The following table contains calculated volume per atom, minimum optical phonon frequency and static permittivity for 11 crystals of space group P2_1/m that contain oxygen. All calculations used PBEsol and were run in VASP 6.6.1.

| crystal | volume per atom (Å³) | min. optical phonon at Γ (cm⁻¹) | static relative permittivity |
|---|---|---|---|
| BaSO3 | 15.9 | 77 | 9 |
| SrSO3 | 13.9 | 96 | 9 |
| LaAlO3 | 13.9 | 99 | 15 |
| CsClO3 | 22.1 | 29 | 5 |
| LaScO3 | 15.6 | 104 | 15 |
| KClO3 | 17.3 | 53 | 5 |
| TiSnO3 | 14.1 | 49 | 27 |
| RbClO3 | 19.3 | 40 | 5 |
| LuYO3 | 12.7 | 91 | 19 |
| LaYO3 | 14.6 | 92 | 21 |
| BaSeO3 | 17.0 | 68 | 11 |

On the whole, the volume per atom tends to be smaller where the minimum optical phonon frequency is higher. LaScO3 and LuYO3 provide a counterexample. The minimum optical phonon frequency of LaScO3 is higher (104 cm⁻¹ against 91 cm⁻¹), but the volume per atom of LaScO3 is larger (15.6 Å³ against 12.7 Å³). Across the table, the minimum optical phonon frequency is highest for LaScO3 (104 cm⁻¹) and lowest for CsClO3 (29 cm⁻¹).